## Survey of crystals that contain cadmium: Poisson's ratio and minimum direct gap

This table gives calculated Poisson's ratio and minimum direct gap for 11 crystals that contain cadmium. The method is LDA, and the program is SIESTA 5.4.2.

```
crystal,structure,Poisson's ratio,minimum direct gap (eV)
MgCd2Se3,P3m1,0.3861,1.039
CdSnO3,R32,0.3623,0.539
MgCdTe2,I-42d,0.3616,1.622
ZnCd3Se4,Cm,0.3742,0.652
MgCd2F6,P-3m1,0.3758,3.844
ZnCd2F6,P-3m1,0.3992,3.547
MgGa4CdO8,F-43m,0.3380,2.423
ZnCd3S4,P-43m,0.3679,1.370
Mg2ZnCdO4,P4/mmm,0.2795,2.541
Cs2CdPbF6,Fm-3m,0.3480,4.453
ZnCd3Se4,P-43m,0.3736,0.708
```

The Poisson's ratio does not follow the minimum direct gap in any clear way within this set. The Poisson's ratio ranges from 0.2795 for Mg2ZnCdO4 to 0.3992 for ZnCd2F6. Averaged over the 3 crystals that contain oxygen, the Poisson's ratio is 0.3266. For the remaining crystals it is 0.3733.